We calculate the minimum direct gap and formation energy of 18 crystals that contain arsenic with r2SCAN+D4, using the unnamed plane-wave code, and collect the results in the table below.

| crystal | structure | minimum direct gap (eV) | formation energy (eV/atom) |
|---|---|---|---|
| KAg2AsO4 | I-42m | 1.540 | -1.1675 |
| Ga4AsP3 | Amm2 | 1.732 | -0.4979 |
| Al2Ga3SbAs4 | R3m | 0.474 | -0.4337 |
| Al2GaSbAs2 | P3m1 | 0.437 | -0.3925 |
| AlGaAsP | Cm | 2.098 | -0.5751 |
| Al5Ga3As4P4 | Cm | 0.698 | -0.3435 |
| Al5Ga3Sb4As4 | Cm | 0.396 | -0.1744 |
| Al2In3As5 | I-4m2 | 0.913 | -0.4540 |
| Al4BiSbAs2 | R3m | 0.350 | -0.2984 |
| In5As2P3 | R3m | 0.607 | -0.3663 |
| Ga5SbAsP3 | R3m | 0.192 | -0.3911 |
| Al2InSb2As | Cm | 1.044 | -0.3106 |
| RbAsF6 | R-3 | 6.687 | -2.6723 |
| Ga2AgAsSe2 | I-4m2 | 0.399 | -0.4773 |
| AlGa4InAs6 | R3 | 0.867 | -0.4423 |
| In2AsP | I-42d | 0.601 | -0.3694 |
| Al4SbAs3 | Cm | 1.558 | -0.4876 |
| Ga5As2P3 | R3m | 1.643 | -0.4852 |

The table shows a tendency for formation energy to fall where minimum direct gap rises. Compare Al2InSb2As with Ga2AgAsSe2: Al2InSb2As has the larger minimum direct gap, 1.044 eV against 0.399 eV, while its formation energy of -0.3106 eV/atom is higher than the -0.4773 eV/atom of Ga2AgAsSe2. The formation energy ranges from -2.6723 eV/atom for RbAsF6 to -0.1744 eV/atom for Al5Ga3Sb4As4.